# Density of states near the Fermi level, Fermi velocity and formation energy of crystals that contain carbon

Below are density of states near the Fermi level, Fermi velocity and formation energy of 9 crystals that contain carbon, calculated with r2SCAN using GPAW 26.7.0. The mean atomic mass is not a computed result, it follows from the formula.

```
crystal          DOS within 0.2 eV of the Fermi level (states/eV per atom)  mean Fermi velocity (×10⁵ m/s)  mean atomic mass (u)  formation energy (eV/atom)
AlBC (P-6m2)                                                         0.160                           10.70                 16.60                        0.19
TiVC2 (P4/mmm)                                                       0.418                            4.50                 30.71                       -0.78
GeC (WC type)                                                        0.353                           10.58                 42.32                        1.64
NbVSiC (R3m)                                                         0.890                            3.51                 45.99                       -0.43
NbC (rock salt)                                                      0.354                            8.45                 52.46                       -0.70
Y2C (R-3m)                                                           0.781                            2.29                 63.27                       -0.48
TaVSiC (R3m)                                                         0.870                            3.58                 68.00                       -0.41
HfWC2 (Pmm2)                                                         0.676                            3.15                 96.59                       -0.12
GeSnPbC (P3m1)                                                       0.536                            6.25                102.64                        0.77
```

Crystals with a higher Fermi velocity mostly have a lower density of states near the Fermi level. NbVSiC breaks the pattern relative to Y2C, with a higher Fermi velocity (3.51 ×10⁵ m/s vs 2.29 ×10⁵ m/s) but a higher density of states near the Fermi level (0.890 states/eV per atom vs 0.781 states/eV per atom).

A further case is TaVSiC, whose Fermi velocity of 3.58 ×10⁵ m/s is higher than the 3.15 ×10⁵ m/s of HfWC2, even though its density of states near the Fermi level of 0.870 states/eV per atom is higher than the 0.676 states/eV per atom of HfWC2. AlBC tops the table in Fermi velocity with 10.70 ×10⁵ m/s, while Y2C sits at the bottom with 2.29 ×10⁵ m/s.